Calculations with LDA in VASP 6.6.1 gave the defect formation energy and maximum atomic spin moment of 6 point defects in crystals that contain chromium shown in the table.

| crystal | crystal structure | defect | defect formation energy (eV) | max. spin moment of an atom (μB) |
|---|---|---|---|---|
| CrClO | – | O vacancy, sheet, cell of 23 atoms | 5.25 | 2.80 |
| CrAuO2 | C2/m | Cr vacancy, cell of 31 atoms | 3.05 | 2.55 |
| CrPdO2 | C2/m | B interstitial, cell of 33 atoms | 1.12 | 2.30 |
| Cr2CuSe4 | spinel | Cu vacancy, cell of 27 atoms | 0.57 | 2.56 |
| Cr2Te3 | R-3 | Cr vacancy (8-fold site), cell of 29 atoms | -0.17 | 2.53 |
| CrN | rock salt | N vacancy, cell of 31 atoms | -0.23 | 1.77 |

Maximum atomic spin moment: maximum 2.80 μB for the O vacancy in CrClO, minimum 1.77 μB for the N vacancy in CrN. The data show a general tendency for maximum atomic spin moment to increase as defect formation energy increases. The Cr vacancy in CrAuO2 and the Cu vacancy in Cr2CuSe4 do not follow this tendency. The defect formation energy of the Cr vacancy in CrAuO2 is higher (3.05 eV vs. 0.57 eV), yet its maximum atomic spin moment is smaller than that of the Cu vacancy in Cr2CuSe4 (2.55 μB vs. 2.56 μB).